Films that contain niobium and their surface energy and mean nearest-neighbour distance

For 14 films that contain niobium we calculated the surface energy and mean nearest-neighbour distance with PET-MAD-S 1.6 in UPET 0.3.1, and the table collects those values.

```
crystal	crystal structure	film	surface energy (J/m²)	mean nearest-neighbour distance (Å)
NbWO4(010)	Cmmm	3.5 Å	1.6	1.9579
TiNbN2(11-20)	P3m1	9.6 Å	1.6	1.9593
Nb3VC2N2(11-20)	P-6m2	3.6 Å	1.9	1.9947
Nb2RuWN3(100)	Imm2	8.4 Å	1.7	2.0742
Ti2NbN3(001)	I4/mmm	12.8 Å	1.3	2.0993
TaNbN(100)	P4/nmm	6.2 Å	2.9	2.1140
Ta3NbC4(110)	P4/mmm	9.0 Å	1.4	2.1352
Ta2Nb3N5(010)	Amm2	14.8 Å	3.5	2.1747
HfNbAlC(11-20)	P-3m1	6.4 Å	2.5	2.2725
TaNb3S8(100)	Cmmm	8.5 Å	0.3	2.3600
Ta2NbRu3(110)	P4/mmm	8.6 Å	2.5	2.6197
TaNbRu2(110)	P4/mmm	8.6 Å	2.6	2.6433
NbW2(10-10)	CdI2 type	15.6 Å	3.4	2.6785
NbSn2(010)	Fddd	7.4 Å	1.2	2.8240
```

Mean nearest-neighbour distance and surface energy don't seem to be connected in any clear way for these crystals. Compare Ti2NbN3(001) and TaNbN(100). Their mean nearest-neighbour distance is nearly the same, 2.0993 Å and 2.1140 Å, but their surface energy differs clearly, 1.3 J/m² against 2.9 J/m². The mean nearest-neighbour distance spans from 1.9579 Å for NbWO4(010) up to 2.8240 Å for NbSn2(010).